Crystals of space group Amm2 that contain boron, calculated Debye temperature, Poisson's ratio and volume per atom

Set: 19 crystals of space group Amm2 that contain boron. Quantities: Debye temperature, Poisson's ratio and volume per atom. Source: PET-OMat-S calculations in UPET 0.3.1. Calculations like these do not tell whether a crystal can actually be made. Several of the crystals here exist only on paper.

| crystal | elastic Debye temperature (K) | Poisson's ratio | volume per atom (Å³) |
|---|---|---|---|
| FeCoB2 | 745.7 | 0.2804 | 7.858 |
| FeCo2NiB4 | 721.7 | 0.2909 | 7.866 |
| CoNi2B3 | 664.4 | 0.3135 | 7.950 |
| Ni2BC | 480.7 | 0.3732 | 8.130 |
| CoCuBC | 475.3 | 0.3670 | 8.318 |
| VCr3B3C | 923.6 | 0.2225 | 8.344 |
| FeCuBC | 481.8 | 0.3330 | 8.468 |
| Fe3CoNi4B4 | 600.6 | 0.2959 | 8.774 |
| Mn3FeCo4B4 | 641.7 | 0.2469 | 8.811 |
| FeCoB | 617.4 | 0.2873 | 8.868 |
| VWB2 | 673.6 | 0.2140 | 9.789 |
| TaMnB2 | 620.4 | 0.2127 | 10.035 |
| NbMnB2 | 742.2 | 0.2168 | 10.130 |
| Th2FeReB8 | 602.6 | 0.1970 | 10.830 |
| Ti6BC3 | 765.5 | 0.2109 | 10.911 |
| Hf3Nb3B4 | 454.9 | 0.2565 | 13.676 |
| AlB3As4 | 519.7 | 0.2120 | 16.398 |
| AlB3Sb4 | 355.6 | 0.2370 | 21.340 |
| GaInB6Sb8 | 333.3 | 0.2431 | 21.439 |

- Of all entries, GaInB6Sb8 shows the largest volume per atom, 21.439 Å³. At the other end is FeCoB2, with 7.858 Å³.
- In most cases, where the Poisson's ratio is higher, the volume per atom is smaller.
- Not all pairs follow the trend. FeCuBC has a higher Poisson's ratio than FeCoB2 (0.3330 vs. 0.2804). Its volume per atom is larger, though: 8.468 Å³ vs. 7.858 Å³.
- The 7 crystals that contain cobalt have a mean volume per atom of 8.349 Å³. The rest average 12.457 Å³.